## Calculated maximum atomic spin moment and formation energy of crystals of space group P6_3

For 9 crystals of space group P6_3, the maximum atomic spin moment and formation energy were calculated with PBE+U using VASP 6.6.1, and the results are given in the following table.

| crystal | max. spin moment of an atom (μB) | formation energy (eV/atom) |
|---|---|---|
| MnFe3GeO7 | 3.7 | -1.76 |
| Gd3ZnGaS7 | 6.9 | -1.81 |
| MnFe3SnO7 | 3.7 | -1.65 |
| Cr3BTeO9 | 3.0 | -2.17 |
| La3FeWO9 | 4.2 | -3.11 |
| Mn3NiGeO7 | 4.3 | -1.84 |
| Gd3AgSnTe7 | 6.9 | -1.14 |
| KLiMnF4 | 4.6 | -2.97 |
| MnFe3SiO7 | 3.7 | -2.05 |

Knowing the formation energy of a crystal in this table gave little indication of its maximum atomic spin moment.